Below are ionisation energy and minimum direct gap of 13 films that contain silicon. All values were calculated with HSE06@PBE in GPAW 26.7.0. Before these runs, each structure was relaxed with PBE.

| crystal | crystal structure | film | ionisation energy (eV) | minimum direct gap (eV) |
|---|---|---|---|---|
| Si2N2O(110) | Cmc2_1 | 9.4 Å | 7.68 | 5.28 |
| ZnSiO3(100) | C2/m | 5.9 Å | 8.59 | 4.90 |
| ZrSiO4(110) | F-43m | 11.7 Å | 6.83 | 2.90 |
| ZnSiN2(11-20) | R3m | 6.2 Å | 6.63 | 2.75 |
| SiGe2Sn(110) | I-42d | 4.2 Å, H-capped | 5.35 | 2.61 |
| MgSiAs2(010) | Pna2_1 | 12.6 Å | 5.73 | 2.17 |
| Ga2SiGeO7(010) | Cm | 4.1 Å | 7.49 | 2.13 |
| Si15As2N18(0001) | – | 7 Å, As at the surface | 5.86 | 2.01 |
| Si2Ge3Sn(010) | Imm2 | 6.1 Å, H-capped | 4.63 | 1.65 |
| Si3Pb2C5(100) | C2 | 15.0 Å | 4.39 | 1.50 |
| Si3Ge2(100) | C2/m | 17.1 Å, H-capped | 4.88 | 1.48 |
| SiSnC2(10-10) | P6_3mc | 5.8 Å | 5.09 | 1.08 |
| Ba6SiGeI4(010) | Fdd2 | 7.1 Å | 2.80 | 0.99 |

Ionisation energy is highest for ZnSiO3(100) (8.59 eV) and lowest for Ba6SiGeI4(010) (2.80 eV). A higher ionisation energy generally goes with a larger minimum direct gap here, though not in every case. One exception: the ionisation energy of Ga2SiGeO7(010) is higher than that of ZnSiN2(11-20), 7.49 eV against 6.63 eV, yet its minimum direct gap, 2.13 eV, is smaller than 2.75 eV.